Record of net spin moment per atom and band gap on the k-point mesh for crystals of space group Imm2

For 17 crystals of space group Imm2, the net spin moment per atom and band gap on the k-point mesh were calculated with r2SCAN using VASP 6.6.1. The results are tabulated below. The calculations started from structures already relaxed with PBE+U. A gap below 0.1 eV counts as zero.

| crystal | net moment per atom (μB) | gap on the k-point mesh (eV) |
|---|---|---|
| Sr2CaV2O6 | 0.4 | 0.0 |
| Sr4TiCr2O10 | 0.2 | 0.0 |
| Na2Fe2F7 | 0.0 | 0.0 |
| Nb2V2Pt4O13 | 0.1 | 0.0 |
| Mn4O3F5 | 1.4 | 0.0 |
| TaMn2RuO8 | 0.2 | 0.1 |
| BaCr4CdO8 | 0.9 | 0.1 |
| NaLiMn2F7 | 0.8 | 0.2 |
| CsVInO4 | 0.0 | 0.3 |
| Cs2Cr2P2O7 | 0.5 | 0.4 |
| BaSrCo4O8 | 0.0 | 0.5 |
| Sr4V2CO9 | 0.2 | 0.8 |
| In2FeNiF7 | 0.3 | 0.9 |
| MgMn2Co2O8 | 0.5 | 1.2 |
| BaAl4NiO8 | 0.1 | 1.3 |
| CsCrAlO4 | 0.0 | 1.8 |
| BaMnGa4O8 | 0.4 | 1.9 |

No clear relation between the band gap on the k-point mesh and the net spin moment per atom was seen in this table.